**Results for point defects in crystals that contain tungsten: gap between filled and empty levels and maximum atomic spin moment**

Each row gives gap between filled and empty levels and maximum atomic spin moment for one of 9 point defects in crystals that contain tungsten. The values come from r2SCAN calculations in VASP. The geometries used here come from a prior rev-vdW-DF2 relaxation.

| crystal | crystal structure | defect | gap between filled and empty levels (eV) | max. spin moment of an atom (μB) |
|---|---|---|---|---|
| WMoTe2Se2 | P3m1 | Mo-on-Te antisite (next to 3 Mo), cell of 24 atoms | 0.000 | 1.7 |
| WMoS4 | P-6m2 | Mo-on-S antisite (next to 3 Mo), cell of 24 atoms | 0.168 | 2.0 |
| WMo3Se8 | Pmm2 | Mo-on-Se antisite (site 1 of 4), cell of 24 atoms | 0.117 | 1.9 |
| WSeS | P-6m2 | W-on-S antisite, cell of 24 atoms | 0.074 | 1.5 |
| W3MoTe4S4 | P3m1 | Mo interstitial, cell of 37 atoms | 0.000 | 0.0 |
| W3Se2S4 | Cm | W-on-Se antisite (site 2 of 2), cell of 27 atoms | 0.482 | 1.7 |
| WMoTe3S | P3m1 | Br-doped, +2.4% biaxial strain in the (0001) plane, cell of 24 atoms | 0.238 | 0.6 |
| W4Te7Se | Pm | Fe-doped, cell of 24 atoms | 0.074 | 2.7 |
| WS2 | P6_3/mmc | W-on-S antisite, cell of 24 atoms | 0.000 | 1.7 |

No clear link between the gap between filled and empty levels and the maximum atomic spin moment is seen here.